## Selected crystals of space group R3m and their calculated volume per atom and formation energy

This table gives calculated values of the volume per atom and formation energy for 11 crystals of space group R3m. The calculations used PBEsol and were carried out in Quantum ESPRESSO 7.5. The mean atomic mass requires no calculation of the crystal, since it is fixed by the chemical formula.

\begin{tabular}{lrrr}
\hline
crystal & volume per atom (Å³) & mean atomic mass (u) & formation energy (eV/atom) \\
\hline
InBSbP & 21.48 & 70 & 0.122 \\
Al3Ga4InSb8 & 29.44 & 91 & -0.102 \\
GaIn4N5 & 14.60 & 60 & -0.102 \\
In5Sb2As3 & 30.70 & 104 & -0.122 \\
AlGa3Sb4 & 28.72 & 90 & -0.123 \\
Ga2In5SbAs6 & 27.49 & 92 & -0.173 \\
In5AsP4 & 25.89 & 77 & -0.202 \\
Cd4HgSe4S & 27.68 & 100 & -0.490 \\
HfTiC & 14.39 & 79 & -0.699 \\
KNO3 & 15.22 & 20 & -1.124 \\
HfTi4V2N7 & 9.35 & 41 & -1.719 \\
\hline
\end{tabular}

The volume per atom ranges from 9.35 Å³ for HfTi4V2N7 to 30.70 Å³ for In5Sb2As3. In general, the volume per atom tends to be larger where the mean atomic mass is higher. One deviation concerns Ga2In5SbAs6 and AlGa3Sb4. The mean atomic mass is higher for Ga2In5SbAs6, at 92 u against 90 u, but the volume per atom of Ga2In5SbAs6, 27.49 Å³, is smaller than that of AlGa3Sb4, 28.72 Å³.